## Volume per atom and density of states near the Fermi level for a set of crystals that contain bismuth

Below are 7 crystals that contain bismuth with their volume per atom and density of states near the Fermi level, as calculated using VASP with PBEsol.

\begin{tabular}{lrrr}
\hline
crystal & structure & volume per atom (Å³) & DOS within 0.2 eV of the Fermi level (states/eV per atom) \\
\hline
AlGa3Bi3N & Pmm2 & 24.8 & 0.46 \\
BiP & zinc blende & 32.9 & 0.46 \\
LiAg2Bi & Heusler & 19.7 & 0.18 \\
In2BiSb & P2\_1/m & 28.4 & 0.27 \\
Au3Bi & Pmmn & 20.3 & 0.40 \\
GeBi2Te2Se2 & R-3m & 27.5 & 0.41 \\
SrBi & Cmcm & 35.8 & 0.75 \\
\hline
\end{tabular}

Of all entries, SrBi has the highest density of states near the Fermi level at 0.75 states/eV per atom, while LiAg2Bi has the lowest at 0.18 states/eV per atom. By and large, density of states near the Fermi level increases along with volume per atom across these crystals. Against the tendency, In2BiSb shows a larger volume per atom than AlGa3Bi3N (28.4 Å³ vs. 24.8 Å³), while its density of states near the Fermi level is lower (0.27 states/eV per atom vs. 0.46 states/eV per atom).